### Density and mean nearest-neighbour distance of crystals of space group Pmmm that contain platinum

Below you'll find the density and mean nearest-neighbour distance of 9 crystals of space group Pmmm that contain platinum. Everything was calculated in LAMMPS 22 Jul 2025 at the EAM level. The mean atomic mass is fixed by the formula alone and isn't an output of the calculations.

| crystal | mean atomic mass (u) | density (g/cm³) | mean nearest-neighbour distance (Å) |
|---|---|---|---|
| Fe2CoNi2Pd2Pt | 86.99 | 11.5 | 2.577 |
| Fe2Ni3Pt3 | 109.13 | 14.9 | 2.532 |
| FeNiPt2 | 126.17 | 16.5 | 2.604 |
| Fe3Ni3Pt2 | 91.72 | 13.1 | 2.530 |
| Fe2NiPt | 91.37 | 12.8 | 2.497 |
| Co4PdPt3 | 115.92 | 14.9 | 2.610 |
| Fe4CoNiPt2 | 91.40 | 12.8 | 2.503 |
| NiCu8Pt3 | 96.03 | 13.6 | 2.537 |
| Ag3Pt | 129.67 | 13.5 | 2.792 |

Roughly speaking, crystals with a larger mean nearest-neighbour distance tend to have a higher mean atomic mass too. It doesn't hold for Fe2CoNi2Pd2Pt compared with Fe3Ni3Pt2. Its mean nearest-neighbour distance is larger (2.577 Å against 2.530 Å), yet its mean atomic mass, at 86.99 u, is lower than that of Fe3Ni3Pt2, at 91.72 u. The largest mean nearest-neighbour distance in the table belongs to Ag3Pt, at 2.792 Å, and the smallest to Fe2NiPt, at 2.497 Å.